A comparison of outward shift of the neighbours, defect formation energy and maximum shift of a host atom in point defects in crystals that contain arsenic

For this report, 13 point defects in crystals that contain arsenic were studied. Their outward shift of the neighbours, defect formation energy and maximum shift of a host atom, as calculated with SevenNet-l3i5+D3(BJ) in SevenNet, are shown in the table.

| crystal | crystal structure | defect | mean outward shift of neighbours (Å) | defect formation energy (eV) | max. shift of a host atom (Å) |
|---|---|---|---|---|---|
| Al2SbAs | P3m1 | Sb vacancy, cell of 35 atoms | −0.47 | 2.3 | 0.70 |
| GaAlAs2 | R3m | As vacancy (next to 3 Al and 1 Ga), cell of 27 atoms | −0.44 | 3.3 | 0.62 |
| InAs | zinc blende | In vacancy, cell of 31 atoms | −0.38 | 1.2 | 0.38 |
| AlGa7As8 | Pm | As vacancy (site 6 of 6), cell of 31 atoms | −0.37 | 2.7 | 0.81 |
| Al4SbAs2P | Pm | P vacancy, cell of 31 atoms | −0.37 | 3.6 | 1.03 |
| Al3SbAsP | Cm | Sb vacancy, cell of 35 atoms | −0.35 | 2.7 | 0.65 |
| AlInAsP | Pmm2 | In vacancy, cell of 31 atoms | −0.34 | 2.5 | 0.45 |
| Ga6Sb2As3P | Pmm2 | Ga vacancy (site 3 of 6), cell of 23 atoms | −0.31 | 2.5 | 0.33 |
| AlGa6As7 | R3m | Ga vacancy (site 2 of 6), cell of 41 atoms | −0.30 | 2.3 | 0.32 |
| BiAsO4 | I4_1/a | O vacancy, cell of 23 atoms | −0.22 | 1.9 | 0.23 |
| NaAs3H2O9 | P-1 | H vacancy (site 2 of 2), cell of 29 atoms | −0.04 | 2.8 | 0.09 |
| RbAsF6 | R-3 | F vacancy, cell of 23 atoms | 0.01 | 3.7 | 0.19 |
| SbAsTe2S | – | S vacancy, sheet, cell of 34 atoms | 0.07 | 0.7 | 0.16 |

No clear tendency links the defect formation energy to the maximum shift of a host atom in these results. Among these crystals, the defect formation energy is highest for the F vacancy in RbAsF6 (3.7 eV) and lowest for the S vacancy in SbAsTe2S (0.7 eV).